## Films that contain copper, surface energy and mean nearest-neighbour distance

The table below lists surface energy and mean nearest-neighbour distance for 21 films that contain copper, all calculated with SevenNet-0 in SevenNet.

| crystal | crystal structure | film | surface energy (J/m²) | mean nearest-neighbour distance (Å) |
|---|---|---|---|---|
| Ca2CuO3(100) | Immm | 6.5 Å | 1.114 | 2.0135 |
| Al2NiCu2Ag(110) | P4mm | 8.6 Å | 1.083 | 2.4985 |
| AlGaCu2O4(001) | Pnnm | 4.4 Å | 1.081 | 1.8335 |
| CuSnO2(100) | I4mm | 7.7 Å | 0.499 | 1.9862 |
| Ni3CuSn2(11-20) | P-6m2 | 8.6 Å | 0.476 | 2.5247 |
| CuAuSn2(10-10) | P-3m1 | 7.5 Å | 0.388 | 2.6648 |
| BaCu2As2(101) | I4/mmm | 11.8 Å | 0.396 | 2.6108 |
| Ni2CuSn(100) | Ama2 | 8.5 Å | 1.093 | 2.5392 |
| AlNiCu2(110) | F-43m | 6.0 Å | 1.403 | 2.4561 |
| Cu3AgPt(11-20) | R3m | 6.8 Å | 1.372 | 2.5372 |
| InCuSe2(110) | I-42d | 4.1 Å | 0.240 | 2.4438 |
| NiCu(10-10) | R-3m | 3.6 Å | 1.821 | 2.4007 |
| Ti2Al3Cu(010) | Cm | 3.8 Å | 1.656 | 2.4947 |
| CuS2(100) | Pnnm | 7.1 Å | 0.328 | 2.1314 |
| Cu2AgSn(100) | P2_1/m | 10.0 Å | 0.617 | 2.6405 |
| ZnCuTe2(11-20) | P3m1 | 4.1 Å | 0.171 | 2.5358 |
| Al3CuPt(11-20) | P3m1 | 8.4 Å | 0.930 | 2.5002 |
| CuAgCl2(11-20) | P3m1 | 3.9 Å | 0.060 | 2.2835 |
| CuSe(10-10) | NiAs type | 13.4 Å | 0.287 | 2.5326 |
| Al6CuPt2(100) | I4/mmm | 6.2 Å | 1.101 | 2.4955 |
| Al5Ni2Cu3(110) | P4/mmm | 8.3 Å | 0.963 | 2.4809 |

NiCu(10-10) comes out with the highest surface energy, 1.821 J/m². The lowest surface energy belongs to CuAgCl2(11-20), at 0.060 J/m². There is no obvious pattern linking mean nearest-neighbour distance to surface energy among these crystals.

With surface energy values of 1.114 J/m² and 1.093 J/m², Ca2CuO3(100) and Ni2CuSn(100) are almost level, yet their mean nearest-neighbour distances differ clearly (2.0135 Å against 2.5392 Å). The 7 crystals that contain aluminium have a mean surface energy of 1.174 J/m². For the others the mean is 0.633 J/m².